# Comparing change in volume per atom, distance to the site's neighbours and substitution energy across point defects in crystals that contain germanium

All values in the table are calculated results: the change in volume per atom, distance to the site's neighbours and substitution energy of 19 point defects in crystals that contain germanium, obtained with r2SCAN in GPAW.

```
crystal   crystal structure                      defect  change in volume (%)  mean distance to neighbours (Å)  substitution energy (eV)
Ge2SiN4              spinel  In-doped, cell of 28 atoms                 3.076                           2.1424                       2.9
PdIrGe               P4/nmm  Pb-doped, cell of 24 atoms                 2.531                           2.6886                       1.5
Si5Ge9                  R3m  Sb-doped, cell of 42 atoms                 1.482                           2.6204                       1.2
Si3Ge2                 R-3m  Sb-doped, cell of 30 atoms                 1.521                           2.5980                       1.2
SiGe2                 I-4m2  Sb-doped, cell of 30 atoms                 1.759                           2.6296                       1.1
Si5Ge7                 P3m1   B-doped, cell of 36 atoms                -2.461                           2.1176                       0.9
Ge                  diamond   P-doped, cell of 32 atoms                 0.206                           2.4340                       0.8
Ru4Si3Ge                 R3  As-doped, cell of 32 atoms                 0.352                           2.7639                       0.6
Si13Ge3                  Cm  Ga-doped, cell of 32 atoms                 0.485                           2.4155                       0.6
Si4Ge                   R3m  As-doped, cell of 30 atoms                -0.336                           2.4249                       0.6
Ge2TeSe                 R3m  Br-doped, cell of 28 atoms                -1.157                           3.1197                       0.5
Nb3Ge                 Pm-3n  Al-doped, cell of 32 atoms                 0.347                           2.8967                       0.4
Si2Ge                  P3m1   P-doped, cell of 24 atoms                -0.844                           2.3606                       0.4
Si5Ge6Sn                 Pm  Al-doped, cell of 24 atoms                 0.834                           2.4558                       0.3
IrGe4                P3_121  Pt-doped, cell of 30 atoms                 0.405                           2.6048                       0.2
SiGe7                Pmn2_1  Al-doped, cell of 32 atoms                 0.678                           2.4499                       0.1
Si2Ge3Sn             Pmn2_1  Al-doped, cell of 24 atoms                 0.884                           2.4669                       0.1
Si3GeC2               I-4m2  As-doped, cell of 30 atoms                 0.034                           2.3084                      -0.2
SrPd2Ge2             I4/mmm   Y-doped, cell of 25 atoms                -1.971                           3.3783                      -0.3
```

Looking at the distance to the site's neighbours, the two ends are Y-doped SrPd2Ge2 (3.3783 Å) and B-doped Si5Ge7 (2.1176 Å). Knowing the distance to the site's neighbours of a crystal in this table does not tell us much about its substitution energy.